Data brief: Poisson's ratio and volume per atom of crystals of space group Pm

The table lists Poisson's ratio and volume per atom for 10 crystals of space group Pm. All values were calculated with PET-OMat-S in UPET. Not all of these crystals are known to be makeable. The calculations do not settle this. Some exist only on paper.

| crystal | Poisson's ratio | volume per atom (Å³) |
|---|---|---|
| Al2BAsN4 | 0.348 | 9.755 |
| Co3PdSi3Ge | 0.307 | 12.951 |
| Ni3Pd3SiGe2 | 0.369 | 13.560 |
| Pt2Ru2Si3Ge | 0.301 | 14.767 |
| PdPtSi2 | 0.323 | 15.215 |
| ZrNiPt2Si4 | 0.394 | 15.601 |
| Cu3TeSe | 0.418 | 18.422 |
| Nb2Mo2Se3S3 | 0.252 | 18.837 |
| Ga4TeSeS2 | 0.312 | 27.073 |
| MgZnCd2Se4 | 0.334 | 27.531 |

The highest Poisson's ratio belongs to Cu3TeSe, at 0.418. The lowest belongs to Nb2Mo2Se3S3, at 0.252. The Poisson's ratio and the volume per atom show no clear relation in this table. Compare Co3PdSi3Ge and Ga4TeSeS2. Their Poisson's ratios are 0.307 and 0.312, nearly equal. Their volumes per atom are 12.951 Å³ and 27.073 Å³, clearly apart.